### Table of band gap, electron affinity and ionisation energy for films with (11-20) faces

In SIESTA 5.4.2, we ran revPBE calculations on 11 films with (11-20) faces. The table holds the resulting band gap, electron affinity and ionisation energy. For the structure relaxation, PBEsol was used, which is not the method behind the values shown here.

```json
[
  {"crystal": "ScAlN2(11-20)", "crystal structure": "P3m1", "film": "8.3 Å", "band gap (eV)": 2.32, "electron affinity (eV)": 1.59, "ionisation energy (eV)": 3.91},
  {"crystal": "HgCdSe2(11-20)", "crystal structure": "P3m1", "film": "4.3 Å", "band gap (eV)": 2.13, "electron affinity (eV)": 3.45, "ionisation energy (eV)": 5.58},
  {"crystal": "Hf2SN2(11-20)", "crystal structure": "P6_3/mmc", "film": "7.1 Å", "band gap (eV)": 1.88, "electron affinity (eV)": 3.99, "ionisation energy (eV)": 5.87},
  {"crystal": "CdHgTeS(11-20)", "crystal structure": "R3m", "film": "8.7 Å", "band gap (eV)": 1.42, "electron affinity (eV)": 3.82, "ionisation energy (eV)": 5.25},
  {"crystal": "Si2Ge3Sn(11-20)", "crystal structure": "P3m1", "film": "8.1 Å, H-capped", "band gap (eV)": 1.36, "electron affinity (eV)": 3.07, "ionisation energy (eV)": 4.42},
  {"crystal": "Tl3AsSe3(11-20)", "crystal structure": "R3m", "film": "14.6 Å", "band gap (eV)": 0.97, "electron affinity (eV)": 3.41, "ionisation energy (eV)": 4.38},
  {"crystal": "Rb4PdPtC4(11-20)", "crystal structure": "P-3m1", "film": "8.0 Å", "band gap (eV)": 0.96, "electron affinity (eV)": 1.02, "ionisation energy (eV)": 1.98},
  {"crystal": "B2PN(11-20)", "crystal structure": "P3m1", "film": "8.6 Å", "band gap (eV)": 0.85, "electron affinity (eV)": 3.68, "ionisation energy (eV)": 4.53},
  {"crystal": "InCuO2(11-20)", "crystal structure": "R-3m", "film": "8.3 Å", "band gap (eV)": 0.34, "electron affinity (eV)": 3.90, "ionisation energy (eV)": 4.24},
  {"crystal": "CaFeSO(11-20)", "crystal structure": "P6_3mc", "film": "5.6 Å", "band gap (eV)": 0.26, "electron affinity (eV)": 3.35, "ionisation energy (eV)": 3.61},
  {"crystal": "MoSi3C4(11-20)", "crystal structure": "P3m1", "film": "4.6 Å", "band gap (eV)": 0.18, "electron affinity (eV)": 4.71, "ionisation energy (eV)": 4.88}
]
```

In most cases, the crystals whose electron affinity is larger are also those whose ionisation energy is higher. Not every pair fits. Take InCuO2(11-20) (electron affinity 3.90 eV, ionisation energy 4.24 eV) and HgCdSe2(11-20) (electron affinity 3.45 eV, ionisation energy 5.58 eV): InCuO2(11-20) has the larger electron affinity, yet its ionisation energy is lower. The highest ionisation energy in the table belongs to Hf2SN2(11-20) and the lowest ionisation energy to Rb4PdPtC4(11-20).